For 7 crystals of space group R-3m, the elastic constant C13, shear modulus and bulk modulus below were computed with PBE+D3(BJ) using SIESTA.

| crystal | C13 (GPa) | shear modulus (GPa) | bulk modulus (GPa) |
|---|---|---|---|
| RbLaCl4 | 19 | 10.1 | 26 |
| LiAgCl2 | 36 | 13.7 | 41 |
| CaPbF4 | 57 | 27.1 | 72 |
| InAgO2 | 77 | 24.0 | 111 |
| ZnGeN2 | 81 | 104.8 | 204 |
| InCuO2 | 95 | 30.2 | 121 |
| ZnSiN2 | 102 | 149.0 | 257 |

- Crystals with a higher bulk modulus mostly have a higher elastic constant C13 as well.
- Compare ZnGeN2 and InCuO2: the bulk modulus is 204 GPa against 121 GPa, so higher for ZnGeN2, but the elastic constant C13 of ZnGeN2, 81 GPa, is lower than the 95 GPa of InCuO2.
- Of all entries, ZnSiN2 has the highest elastic constant C13, at 102 GPa, while RbLaCl4 has the lowest, at 19 GPa.